# Fermi velocity, mean nearest-neighbour distance and density for crystals of the Cu3Au type

Listed here are 11 crystals of the Cu3Au type with their Fermi velocity, mean nearest-neighbour distance and density. All values were calculated with r2SCAN+rVV10 in the unnamed code.

```
crystal	mean Fermi velocity (×10⁵ m/s)	mean nearest-neighbour distance (Å)	density (g/cm³)
Mg3Cd	10.95	3.1135	3.60
Al3Pt	6.79	2.7516	7.78
Ni3Si	1.59	2.4434	8.22
Fe3Pd	3.23	2.6308	8.83
Ni3Ge	1.53	2.4893	9.47
Fe3Pt	3.13	2.6380	11.60
PdRu3	5.38	2.6845	12.43
Co3Pt	4.14	2.5734	12.81
Ni3Pt	3.02	2.5521	13.11
PtRu3	6.38	2.6915	15.00
HfIr3	5.18	2.7787	20.66
```

- There is a tendency for the mean nearest-neighbour distance to be larger where the Fermi velocity is higher.
- This does not hold for Co3Pt and Fe3Pt. The Fermi velocity of Co3Pt is higher (4.14 ×10⁵ m/s against 3.13 ×10⁵ m/s), while its mean nearest-neighbour distance is smaller (2.5734 Å against 2.6380 Å).
- A further exception is found for PtRu3 and HfIr3: PtRu3 has the higher Fermi velocity (6.38 ×10⁵ m/s against 5.18 ×10⁵ m/s), yet its mean nearest-neighbour distance is smaller, at 2.6915 Å compared with 2.7787 Å for HfIr3.
- Of all entries, Mg3Cd has the largest mean nearest-neighbour distance (3.1135 Å) and Ni3Si the smallest (2.4434 Å).